Band gaps calculated for crystals of space group P3m1

The 10 crystals of space group P3m1 in the table below were treated with optB88-vdW in SIESTA, and their calculated band gaps are listed. The crystal structures used in these calculations had previously been relaxed with PBE. The mean atomic mass is not a calculated quantity but follows directly from the chemical formula.

```
crystal     mean atomic mass (u)  band gap (eV)
CuAgBr2                       83           0.67
YNbBe2SiGe                    50           0.00
Si4GePb                       65           0.00
Si2SnC3                       35           0.86
CaZn2AsP                      55           0.68
GaIn2As2P                     80           0.00
Si2GeC3                       27           1.48
Si2PbC3                       50           0.51
GaInBN3                       40           0.86
CoRh7Ru6                      99           0.00
```

The series Si2GeC3 1.48 eV, Si2SnC3 0.86 eV, Si2PbC3 0.51 eV differs only in one element, taken successively down a group, and the band gap falls monotonically along it. A larger band gap is, on the whole, accompanied by a lower mean atomic mass. The comparison of CuAgBr2 with YNbBe2SiGe runs counter to this trend. Although CuAgBr2 has the larger band gap of the two (0.67 eV against 0.00 eV), its mean atomic mass is higher (83 u against 50 u). Separating the table into the 3 crystals that contain carbon and the others gives mean band gaps of 0.95 eV and 0.32 eV respectively. Calculations of this kind do not show whether all of these crystals can be made, and some of them exist only on paper.